## Calculated electron affinity, minimum direct gap and ionisation energy for films with (001) faces

The table lists electron affinity, minimum direct gap and ionisation energy for 11 films with (001) faces, calculated at the HSEsol level with VASP. All crystal structures are those relaxed with PBE before the present runs.

| crystal | crystal structure | film | electron affinity (eV) | minimum direct gap (eV) | ionisation energy (eV) |
|---|---|---|---|---|---|
| SnTe(001) | rock salt | 9.6 Å | 3.9 | 0.613 | 4.5 |
| YScN2(001) | – | 9 Å, Y at the surface | 1.9 | 0.995 | 2.8 |
| SiGe(001) | Pnma | 10.3 Å, H-capped | 3.6 | 1.271 | 4.8 |
| ScInN2(001) | – | 9 Å, In at the surface | 3.3 | 1.496 | 4.5 |
| BaMgAg2O4(001) | – | 9 Å, Mg at the surface | 4.4 | 1.891 | 6.3 |
| Ba2Sr3O5(001) | – | 13 Å, Ba at the surface | 1.0 | 2.498 | 3.2 |
| Si5Te2O8(001) | – | 9 Å, Te at the surface | 3.9 | 2.516 | 6.3 |
| Si(001) | diamond | 5.5 Å, H-capped | 3.2 | 2.725 | 5.9 |
| TiO2(001) | P4_2/mnm | 8.9 Å | 3.5 | 3.993 | 7.5 |
| SiO2(001) | P4_12_12 | 10.7 Å | 4.0 | 5.375 | 9.4 |
| SiGeO4(001) | P2_1/c | 4.7 Å | 3.5 | 5.992 | 9.5 |

SiGeO4(001) has the largest minimum direct gap in the table (5.992 eV), and SnTe(001) has the smallest minimum direct gap (0.613 eV). A larger minimum direct gap generally goes with a higher ionisation energy across these crystals. The tendency does not hold for Ba2Sr3O5(001) and SiGe(001). With a larger minimum direct gap (2.498 eV against 1.271 eV), Ba2Sr3O5(001) still has a lower ionisation energy (3.2 eV against 4.8 eV).